The densities of 15 crystals of two elements appear in the table that follows. They come from calculations with PBEsol, carried out in the unnamed plane-wave code. The mean atomic mass is not a result of the calculations. It follows directly from the chemical formula.

| crystal | density (g/cm³) | mean atomic mass (u) |
|---|---|---|
| SiGe3 (R-3m) | 4.64 | 61.49 |
| CdSe (wurtzite) | 5.65 | 95.69 |
| Sn3O (P6_322) | 7.13 | 93.03 |
| V2H (C2/m) | 6.13 | 34.30 |
| Co2N (Pnnm) | 8.28 | 43.96 |
| V2O5 (Pmmn) | 3.40 | 25.98 |
| TiAl3 (P1) | 3.36 | 32.20 |
| InSe (P2/m) | 6.24 | 96.90 |
| Ge3N4 (P6_3/m) | 5.24 | 39.13 |
| GaN (P6_422) | 6.70 | 41.87 |
| WC (P-6m2) | 15.81 | 97.93 |
| In2O (antifluorite) | 6.65 | 81.88 |
| AlCu (C2/m) | 5.52 | 45.26 |
| BiS (P4mm) | 9.16 | 120.52 |
| NaCl (rock salt) | 2.21 | 29.22 |

Looking down the density column, the values run from 2.21 g/cm³ for NaCl up to 15.81 g/cm³ for WC. As a general tendency, where the density is higher, the mean atomic mass is higher too.

This does not hold for every pair. Although the density of Co2N (8.28 g/cm³) is higher than that of CdSe (5.65 g/cm³), the mean atomic mass of Co2N is lower: 43.96 u against 95.69 u. Density is the mean atomic mass divided by the volume per atom. The volume per atom is 28.1 Å³ for CdSe and 8.8 Å³ for Co2N, and this more than offsets the heavier atoms of CdSe, which is why it is the less dense. A near match in density between GaN and In2O (6.70 g/cm³ against 6.65 g/cm³) does not carry over to the mean atomic mass, which is 41.87 u for GaN and 81.88 u for In2O.